## Crystals of space group Immm and their calculated formation energy, Fermi velocity and volume per atom

Using VASP 6.6.1 with PBE, we computed the formation energy, Fermi velocity and volume per atom of 14 crystals of space group Immm, and the table reports the results. Only the mean atomic mass is not a computed quantity here, as it is determined by the formula.

\begin{tabular}{lrrrr}
\hline
crystal & formation energy (eV/atom) & mean Fermi velocity (×10⁵ m/s) & mean atomic mass (u) & volume per atom (Å³) \\
\hline
CdAg2 & -0.050 & 13.06 & 109.4 & 18.87 \\
InNi2Sb & 0.049 & 4.82 & 88.5 & 16.51 \\
Al2Ga & 0.029 & 13.25 & 41.2 & 17.08 \\
NbPt2 & -0.719 & 5.90 & 161.0 & 16.07 \\
Ta2SiGe & -0.134 & 6.66 & 115.7 & 16.44 \\
MnFeCo2 & 0.055 & 2.86 & 57.2 & 11.56 \\
Al2Pb & 0.227 & 12.07 & 87.1 & 22.94 \\
AlW3 & 0.037 & 3.97 & 144.6 & 15.81 \\
VPt2 & -0.557 & 4.48 & 147.0 & 14.69 \\
ZrTaGe2 & -0.326 & 5.92 & 104.4 & 18.17 \\
ZrNbGe2 & -0.416 & 5.72 & 82.3 & 18.19 \\
CuAgBi2 & 0.158 & 8.09 & 147.3 & 24.82 \\
ZrHfGe2 & -0.538 & 4.96 & 103.7 & 19.18 \\
Pt2Rh & -0.010 & 3.43 & 164.4 & 15.09 \\
\hline
\end{tabular}

Of all entries, Al2Ga shows the highest Fermi velocity and MnFeCo2 the lowest, at 13.25 ×10⁵ m/s and 2.86 ×10⁵ m/s respectively. The Fermi velocity and the volume per atom broadly rise together: a higher Fermi velocity usually goes with a larger volume per atom. Compared with ZrHfGe2, Al2Ga has a higher Fermi velocity (13.25 ×10⁵ m/s versus 4.96 ×10⁵ m/s) but a volume per atom that is smaller (17.08 Å³ versus 19.18 Å³), contrary to the general tendency. Averaged over the 3 crystals that contain aluminium, the Fermi velocity is 9.76 ×10⁵ m/s. For the remaining crystals, the average is 5.99 ×10⁵ m/s.